Below are calculated density and mean nearest-neighbour distance for 14 crystals of space group R3m. Method: PBEsol, program: VASP 6.6.1. Mean atomic mass comes from the formula alone, not from the calculations.

```
crystal        density (g/cm³)  mean atomic mass (u)  mean nearest-neighbour distance (Å)
Nb3Co7W3                 12.44                 95.60                               2.4820
MgZnHg6Te6SeS             7.15                135.62                               2.6370
VMo2Si2N5                 7.00                 36.90                               1.9772
InN                       6.90                 64.41                               2.1590
CeO                       6.59                 78.06                               2.3040
SiGe4SnN8                 6.38                 39.24                               1.9294
CdPbSe2                   6.02                119.39                               2.7097
GaIn4Sb2As3               5.60                 99.73                               2.6315
AlGa2BSb4                 5.30                 83.03                               2.5082
ScAl2In2N5                5.02                 39.86                               1.9834
AlB3SbAs3                 4.95                 50.74                               2.1849
GaIn3AsP3                 4.88                 72.75                               2.4877
Ti2Al2Cu                  4.58                 42.65                               2.6867
Si6C                      2.50                 25.79                               2.1561
```

As a rule, though with exceptions, the mean atomic mass is higher where the mean nearest-neighbour distance is larger. Ti2Al2Cu and Nb3Co7W3 go against this. Ti2Al2Cu has the larger mean nearest-neighbour distance of the two (2.6867 Å against 2.4820 Å), yet its mean atomic mass is lower: 42.65 u against 95.60 u.